The table contains 10 point defects in crystals that contain cobalt. For each crystal it shows the maximum atomic spin moment and gap between filled and empty levels, calculated with HSE06 in VASP. The crystal structures were relaxed beforehand with a different method, PBEsol.

| crystal | crystal structure | defect | max. spin moment of an atom (μB) | gap between filled and empty levels (eV) |
|---|---|---|---|---|
| CoSi | R3 | 25% Fe, +1.6% biaxial strain in the (111) plane | 0.96 | 0.000 |
| ZnCo2S4 | spinel | F interstitial, cell of 29 atoms | 0.92 | 0.596 |
| Li2NbCo3O8 | P6_3mc | Ni-doped, cell of 28 atoms | 0.91 | 1.551 |
| Na3In2CoO6 | C2/m | 16.7% N | 0.48 | 1.553 |
| CoSnBi2O6 | R3 | O vacancy (site 2 of 2), cell of 29 atoms | 2.72 | 1.706 |
| CoAgO2 | R-3m | Co-on-Ag antisite, cell of 28 atoms | 2.09 | 1.875 |
| Cr2CoO4 | spinel | Cr-on-Co antisite, cell of 28 atoms | 3.60 | 1.885 |
| NaYCo4O8 | F-43m | Mn-doped, cell of 28 atoms | 1.97 | 1.944 |
| NaCoF4 | Cmmm | 12.5% O | 3.29 | 3.614 |
| Al2CoO4 | spinel | Mn-doped, cell of 28 atoms | 4.50 | 4.756 |

In general, the maximum atomic spin moment is larger where the gap between filled and empty levels is larger, although there are exceptions. The tendency does not hold for Na3In2CoO6 with 16.7% N and CoSi with 25% Fe. For Na3In2CoO6 with 16.7% N, the gap between filled and empty levels is 1.553 eV and the maximum atomic spin moment is 0.48 μB. For CoSi with 25% Fe, they are 0.000 eV and 0.96 μB. So Na3In2CoO6 with 16.7% N has the larger gap between filled and empty levels but the smaller maximum atomic spin moment. The tendency also fails for Mn-doped NaYCo4O8 and the O vacancy in CoSnBi2O6. Mn-doped NaYCo4O8 has the larger gap between filled and empty levels of the two (1.944 eV and 1.706 eV), yet the maximum atomic spin moment of Mn-doped NaYCo4O8, 1.97 μB, is smaller than the 2.72 μB of the O vacancy in CoSnBi2O6. The largest maximum atomic spin moment in the table belongs to Mn-doped Al2CoO4 (4.50 μB), and the smallest to Na3In2CoO6 with 16.7% N (0.48 μB).